# Crystals of three elements: formation energy and volume per atom

For 12 crystals of three elements, the table gives the formation energy and volume per atom as obtained from HSE06 calculations carried out with VASP. The mean atomic mass is simply obtained from the formula, whereas the other values come from the calculations.

\begin{tabular}{lrrr}
\hline
crystal & formation energy (eV/atom) & volume per atom (Å³) & mean atomic mass (u) \\
\hline
GaBN2 (R3m) & -0.527 & 8.54 & 27.14 \\
AlGa3O6 (R3) & -2.266 & 9.36 & 33.21 \\
LaAlO3 (R-3c) & -3.500 & 10.83 & 42.78 \\
CaIn2O4 (spinel) & -2.087 & 14.28 & 47.67 \\
Ba3CdO4 (Amm2) & -2.157 & 20.07 & 73.55 \\
AgAsSe2 (R3m) & -0.050 & 21.66 & 85.18 \\
HfSiO4 (F-43m) & -3.243 & 22.77 & 45.10 \\
TlCuSe2 (I-42d) & -0.328 & 25.77 & 106.47 \\
CaSn3Se4 (Pm-3m) & -0.853 & 26.98 & 89.01 \\
GaCuTe2 (I-42d) & -0.428 & 27.63 & 97.12 \\
Ca2HfSe4 (I4/mmm) & -1.627 & 27.84 & 82.08 \\
MgHg2Te3 (P3m1) & -0.524 & 34.82 & 134.71 \\
\hline
\end{tabular}

The largest volume per atom in the table belongs to MgHg2Te3 (34.82 Å³), the smallest to GaBN2 (8.54 Å³). As a rule, though not always, a crystal with a higher mean atomic mass also has a larger volume per atom.

An exception is found in TlCuSe2 and Ca2HfSe4, where the crystal with the higher mean atomic mass, TlCuSe2 (106.47 u against 82.08 u), has the smaller volume per atom, 25.77 Å³ against 27.84 Å³. The mean volume per atom is 15.46 Å³ for the 5 crystals that contain oxygen and 24.75 Å³ for all other crystals in the table.